Below, 8 films that contain hafnium are listed together with their mean nearest-neighbour distance and surface energy. All values were computed in MACE 0.3.16 with MACE-MPA-0+D3(BJ).

```
crystal         crystal structure    film  mean nearest-neighbour distance (Å)  surface energy (J/m²)
HfSO(001)                   P2_13  11.3 Å                               2.1813                   1.81
HfC(11-20)                 P6_3mc   3.8 Å                               2.1376                   2.18
Sr2ZrHfO6(100)               I4/m   8.6 Å                               2.1297                   1.45
MgHf2O5(010)                 Cmcm  10.3 Å                               1.9880                   1.83
HfSnO4(101)              I4_1/amd   9.7 Å                               1.9715                   1.10
HfSiC2(11-20)                 R3m   8.3 Å                               1.9263                   1.33
HfGeO4(100)                  Cmmm   6.5 Å                               1.8965                   0.83
HfTiO4(100)                    C2   7.3 Å                               1.8838                   1.21
```

- With 2.18 J/m², HfC(11-20) has the highest surface energy of all entries, whereas the surface energy of HfGeO4(100), 0.83 J/m², is the lowest.
- A larger mean nearest-neighbour distance is, for most entries, accompanied by a higher surface energy.
- One exception concerns HfSO(001) and HfC(11-20). The mean nearest-neighbour distance is larger for HfSO(001) (2.1813 Å) than for HfC(11-20) (2.1376 Å), whereas the surface energy is lower for HfSO(001) (1.81 J/m²) than for HfC(11-20) (2.18 J/m²).
- For HfC(11-20) and Sr2ZrHfO6(100), the mean nearest-neighbour distance is almost the same (2.1376 Å versus 2.1297 Å), whereas the surface energy differs clearly (2.18 J/m² versus 1.45 J/m²).